Crystals that contain silicon and their calculated densities of states near the Fermi level

Listed below are the calculated densities of states near the Fermi level of 18 crystals that contain silicon. The calculations were done with r2SCAN+SOC in the unnamed code. We did not relax the structures again. They had already been relaxed with r2SCAN. The mean atomic mass is given for reference. It depends only on the formula and was not computed.

\begin{tabular}{lrr}
\hline
crystal & mean atomic mass (u) & DOS within 0.2 eV of the Fermi level (states/eV per atom) \\
\hline
Zn3SiS (P3m1) & 51 & 0.15 \\
Si3GeC4 (Cm) & 26 & 0.15 \\
TaSiC2 (P-4m2) & 58 & 0.22 \\
TaVSi2As2 (P4mm) & 73 & 0.23 \\
TaWSi2Ge2 (Amm2) & 94 & 0.23 \\
Zr2SiC (Pmmn) & 56 & 0.23 \\
TiTa2Si2 (P4/mbm) & 93 & 0.25 \\
TaSi3C4 (Cm) & 39 & 0.28 \\
NbSiC2 (P-4m2) & 36 & 0.28 \\
Ta2SiC (Pmc2\_1) & 100 & 0.28 \\
Ti3SiCN3 (P4mm) & 28 & 0.29 \\
Au2SiP2 (Cmcm) & 97 & 0.31 \\
TiTaSi4 (Amm2) & 57 & 0.41 \\
WSiC2 (P-4m2) & 59 & 0.41 \\
LaPt2Si2 (P4/nmm) & 117 & 0.48 \\
MoSiC2 (P-4m2) & 37 & 0.51 \\
Zr3Ti3SiGe2 (P-62m) & 66 & 0.56 \\
Nb4WSi5 (R-3m) & 70 & 0.60 \\
\hline
\end{tabular}

In this table, the mean atomic mass and the density of states near the Fermi level show no clear relation to each other.